## Films with (100) faces and their calculated density of states near the Fermi level and maximum atomic spin moment

The following values are calculated, not measured: density of states near the Fermi level and maximum atomic spin moment for 16 films with (100) faces, obtained with LDA in SIESTA. Before these calculations, the structures were relaxed with a different method, PBEsol.

| crystal | crystal structure | film | DOS within 0.2 eV of the Fermi level (states/eV per atom) | max. spin moment of an atom (μB) |
|---|---|---|---|---|
| VO2(100) | P4_2/mnm | 4.5 Å | 0.4 | 0.995 |
| Mn2Ga5(100) | P4/mbm | 13.0 Å | 0.5 | 2.691 |
| VMnO4(100) | Cmmm | 9.4 Å | 0.5 | 2.541 |
| NbVO4(100) | P-42_1m | 7.0 Å | 0.5 | 1.217 |
| MnAlGe(100) | P4/nmm | 9.6 Å | 0.6 | 2.465 |
| CaMnFeAs2(100) | I-4m2 | 5.7 Å | 0.8 | 2.956 |
| BaCoNiAs2(100) | I-4m2 | 4.0 Å | 0.8 | 0.443 |
| MnCoAs(100) | Pmm2 | 12.4 Å | 0.9 | 3.495 |
| Mn2Sb(100) | P4/nmm | 7.7 Å | 0.9 | 3.571 |
| Fe2Ni3(100) | C2/m | 10.7 Å | 1.0 | 3.018 |
| Fe3Ni2Pt(100) | Cmmm | 5.4 Å | 1.0 | 3.079 |
| FeCoNi(100) | I4mm | 6.1 Å | 1.1 | 2.960 |
| CoRuSiGe(100) | P2_1 | 4.6 Å | 1.1 | 0.047 |
| AlCo3Ru2(100) | – | 9 Å, Al at the surface | 1.3 | 1.012 |
| VNi3Rh5(100) | – | 8 Å, Ni at the surface | 1.6 | 0.017 |
| Ni3Pd(100) | Pmmn | 6.2 Å | 2.0 | 0.763 |

The largest maximum atomic spin moment in the table belongs to Mn2Sb(100) (3.571 μB), and the smallest to VNi3Rh5(100) (0.017 μB). In this set of crystals, the maximum atomic spin moment and the density of states near the Fermi level do not appear to be related in any clear way. The 6 crystals that contain manganese have a mean maximum atomic spin moment of 2.953 μB, against 1.355 μB for the others. With maximum atomic spin moments of 0.995 μB and 1.012 μB, VO2(100) and AlCo3Ru2(100) hardly differ in this respect, whereas their densities of states near the Fermi level of 0.4 states/eV per atom and 1.3 states/eV per atom do.